This table holds calculated band gap and mean nearest-neighbour distance for 9 sheets that contain gallium. The method was AM05, and the program was SIESTA 5.4.2.

| crystal | band gap (eV) | mean nearest-neighbour distance (Å) |
|---|---|---|
| Ga2SeS | 2.34 | 2.42 |
| GaIn5Se6 | 1.59 | 2.62 |
| GaIn5Te4Se2 | 1.52 | 2.70 |
| GaIn5Te6 | 1.50 | 2.77 |
| GaIn5Te2Se4 | 1.40 | 2.66 |
| GaIn5Te5Se | 1.24 | 2.74 |
| Ga2BiSbTe6 | 0.74 | 2.78 |
| Ga3SbTe6 | 0.25 | 2.68 |
| GaBi2SbTe6 | 0.16 | 2.95 |

GaBi2SbTe6 has the largest mean nearest-neighbour distance in the table, 2.95 Å. The smallest belongs to Ga2SeS, with 2.42 Å. Crystals with a larger mean nearest-neighbour distance mostly have a smaller band gap. GaIn5Te6 and Ga3SbTe6 go against this tendency. The mean nearest-neighbour distance of GaIn5Te6 is 2.77 Å and that of Ga3SbTe6 is 2.68 Å, but the band gap of GaIn5Te6, 1.50 eV, is larger than that of Ga3SbTe6, 0.25 eV. With mean nearest-neighbour distance 2.70 Å for GaIn5Te4Se2 and 2.68 Å for Ga3SbTe6, the two are close, yet their band gaps differ clearly: 1.52 eV against 0.25 eV.